### Calculated outward shift of the neighbours and gap between filled and empty levels of point defects in crystals that contain selenium

For 6 point defects in crystals that contain selenium, the table gives the outward shift of the neighbours and gap between filled and empty levels as calculated with PBEsol+D3 in SIESTA.

| crystal | crystal structure | defect | mean outward shift of neighbours (Å) | gap between filled and empty levels (eV) |
|---|---|---|---|---|
| GaSe | – | Se vacancy, sheet, cell of 35 atoms | -0.322 | 1.0 |
| Cd3SeS2 | P3m1 | S vacancy (site 1 of 4), cell of 35 atoms | -0.428 | 0.9 |
| GeSnSe4 | I-4 | Sn vacancy, +0.8% biaxial strain in the (001) plane, cell of 29 atoms | -0.555 | 0.6 |
| Zn5Se4S | R3m | Zn vacancy (site 5 of 5), cell of 29 atoms | -0.255 | 0.0 |
| Se | P3_221 | Se vacancy, cell of 26 atoms | -0.280 | 0.0 |
| Bi4Se3 | R-3m | Se vacancy (6-fold site), cell of 27 atoms | -0.112 | 0.0 |

The outward shift of the neighbours is largest for the Se vacancy in Bi4Se3 (-0.112 Å) and smallest for the Sn vacancy in GeSnSe4 (-0.555 Å). A larger gap between filled and empty levels mostly goes with a smaller outward shift of the neighbours. The Se vacancy in GaSe runs against this tendency: its gap between filled and empty levels is larger than that of the Sn vacancy in GeSnSe4 (1.0 eV vs. 0.6 eV), but its outward shift of the neighbours is larger (-0.322 Å vs. -0.555 Å).